## Values of mean nearest-neighbour distance, Fermi velocity and formation energy for a set of crystals of space group P4/mmm

For 12 crystals of space group P4/mmm, I calculated the mean nearest-neighbour distance, Fermi velocity and formation energy with PBE in GPAW, and the results are in the table below.

```
crystal   mean nearest-neighbour distance (Å)  mean Fermi velocity (×10⁵ m/s)  formation energy (eV/atom)
Al2CoMo                                  2.54                           3.808                       -0.32
MgCuBiBr                                 2.71                           4.732                       -0.14
TiTaC2                                   2.20                           6.748                       -0.83
ZrHfB2                                   2.43                           6.437                       -0.40
CuRe                                     2.59                           5.382                        0.39
ScNbC2                                   2.25                           4.637                       -0.66
TaMoC2                                   2.21                           6.751                       -0.27
TiGaRu2                                  2.64                           3.833                       -0.59
CdPtS2                                   2.62                           8.690                       -0.16
AlCo2Ir                                  2.51                           2.755                       -0.20
TiNbC2                                   2.20                           6.217                       -0.79
TaAlCo2                                  2.53                           3.627                       -0.38
```

On the whole, the formation energy rises with the mean nearest-neighbour distance in this table. TiGaRu2 doesn't follow this. Its mean nearest-neighbour distance is larger than that of AlCo2Ir (2.64 Å against 2.51 Å), yet its formation energy, -0.59 eV/atom, is lower than the -0.20 eV/atom of AlCo2Ir. TiTaC2 and TaMoC2 have nearly the same mean nearest-neighbour distance (2.20 Å and 2.21 Å), but clearly different values of the formation energy: -0.83 eV/atom against -0.27 eV/atom.